The table lists the bulk modulus, elastic constant C11, elastic constant C13 and mean nearest-neighbour distance of 8 crystals of four elements, calculated with SevenNet-0 in SevenNet.

```json
[
  {"crystal": "AlGa2InSb4 (R3m)", "bulk modulus (GPa)": 41, "C11 (GPa)": 60, "C13 (GPa)": 30.26, "mean nearest-neighbour distance (Å)": 2.7155},
  {"crystal": "Al3Ga2As4P (R3m)", "bulk modulus (GPa)": 67, "C11 (GPa)": 116, "C13 (GPa)": 40.72, "mean nearest-neighbour distance (Å)": 2.4484},
  {"crystal": "La2Ti3AuSi4 (P-4m2)", "bulk modulus (GPa)": 108, "C11 (GPa)": 133, "C13 (GPa)": 89.83, "mean nearest-neighbour distance (Å)": 2.6897},
  {"crystal": "ScAl2SbO6 (R3)", "bulk modulus (GPa)": 141, "C11 (GPa)": 287, "C13 (GPa)": 64.53, "mean nearest-neighbour distance (Å)": 1.9575},
  {"crystal": "La2ScGaO6 (P-6m2)", "bulk modulus (GPa)": 141, "C11 (GPa)": 184, "C13 (GPa)": 116.27, "mean nearest-neighbour distance (Å)": 2.0907},
  {"crystal": "CaLaAlO4 (I4mm)", "bulk modulus (GPa)": 146, "C11 (GPa)": 237, "C13 (GPa)": 113.82, "mean nearest-neighbour distance (Å)": 2.0644},
  {"crystal": "LuYAl2O6 (P-3m1)", "bulk modulus (GPa)": 176, "C11 (GPa)": 247, "C13 (GPa)": 143.17, "mean nearest-neighbour distance (Å)": 1.9408},
  {"crystal": "MnFeMo4B4 (P4/m)", "bulk modulus (GPa)": 296, "C11 (GPa)": 391, "C13 (GPa)": 255.73, "mean nearest-neighbour distance (Å)": 2.1506}
]
```

MnFeMo4B4 has the highest bulk modulus, 296 GPa, and AlGa2InSb4 the lowest, 41 GPa. As a rule, where the elastic constant C13 is higher, the bulk modulus is higher too.

Against this tendency, La2Ti3AuSi4 has a higher elastic constant C13 than ScAl2SbO6 (89.83 GPa against 64.53 GPa) and yet a lower bulk modulus (108 GPa against 141 GPa). The 3 crystals that contain gallium have a mean bulk modulus of 83 GPa, the others one of 173 GPa.